Point defects in crystals that contain thallium: density of states near the Fermi level and outward shift of the neighbours

Below are the calculated density of states near the Fermi level and outward shift of the neighbours of 9 point defects in crystals that contain thallium. The calculations used r2SCAN as implemented in VASP.

\begin{tabular}{lrrrr}
\hline
crystal & crystal structure & defect & DOS within 0.4 eV of the Fermi level (states/eV per atom) & mean outward shift of neighbours (Å) \\
\hline
TlNi2Se2 & I4/mmm & Se-on-Ni antisite, cell of 25 atoms & 0.7 & 0.48 \\
TlPd5As & P4/mmm & Tl-on-Pd antisite (12-fold site), cell of 28 atoms & 0.3 & 0.05 \\
TlNi2S2 & I4/mmm & Tl-on-Ni antisite, cell of 25 atoms & 0.8 & 0.48 \\
Tl5Te3 & I4/mcm & Tl vacancy (6-fold site), cell of 31 atoms & 0.4 & 0.17 \\
LaTlHg2 & Heusler & La-on-Hg antisite, cell of 32 atoms & 0.5 & 0.14 \\
Li5Tl2 & R-3m & Li vacancy (site 2 of 3), cell of 27 atoms & 0.4 & -0.05 \\
VTlAgF6 & F-43m & V vacancy, cell of 35 atoms & 0.7 & 0.32 \\
InTlSb4 & P6/mmm & Sb-on-Tl antisite, cell of 36 atoms & 0.5 & -0.05 \\
Li3TlTe3 & Pm-3m & Tl vacancy, cell of 27 atoms & 0.4 & 0.04 \\
\hline
\end{tabular}

In most pairs of crystals, the one with the larger outward shift of the neighbours also has the higher density of states near the Fermi level. The tendency does not hold for the Tl-on-Pd antisite in TlPd5As and the Sb-on-Tl antisite in InTlSb4. Although the outward shift of the neighbours of the Tl-on-Pd antisite in TlPd5As is larger (0.05 Å compared with −0.05 Å), its density of states near the Fermi level of 0.3 states/eV per atom is lower than the 0.5 states/eV per atom of the Sb-on-Tl antisite in InTlSb4.